For 9 point defects in crystals that contain vanadium, the gap between filled and empty levels and maximum atomic spin moment given below were obtained from r2SCAN+D3(BJ)-ATM calculations performed with the unnamed code.

| crystal | crystal structure | defect | gap between filled and empty levels (eV) | max. spin moment of an atom (μB) |
|---|---|---|---|---|
| Ca2VO3 | C2/m | O vacancy (next to 3 Ca and 3 V), cell of 47 atoms | 1.44 | 2.32 |
| BiVO4 | I4_1/amd | P-doped, cell of 36 atoms | 1.00 | 0.43 |
| LaVO4 | P2_1/c | Ti-doped, cell of 24 atoms | 0.90 | 0.62 |
| ScVO4 | I4_1/a | In-doped, cell of 24 atoms | 0.80 | 0.64 |
| TaVO5 | P2_1/m | 5% N | 0.56 | 0.51 |
| VClO | Pmmn | Cl vacancy, +1.5% biaxial strain in the (001) plane, cell of 23 atoms | 0.00 | 1.75 |
| VCu3S4 | P-43m | Mo-doped, cell of 32 atoms | 0.00 | 0.44 |
| Na3VO4 | I-42m | Sn-doped, cell of 32 atoms | 0.00 | 0.20 |
| Sr3V2O8 | R-3m | Lu-doped, cell of 26 atoms | 0.00 | 0.72 |

A comparison of the gap between filled and empty levels with the maximum atomic spin moment reveals no clear trend for the crystals listed.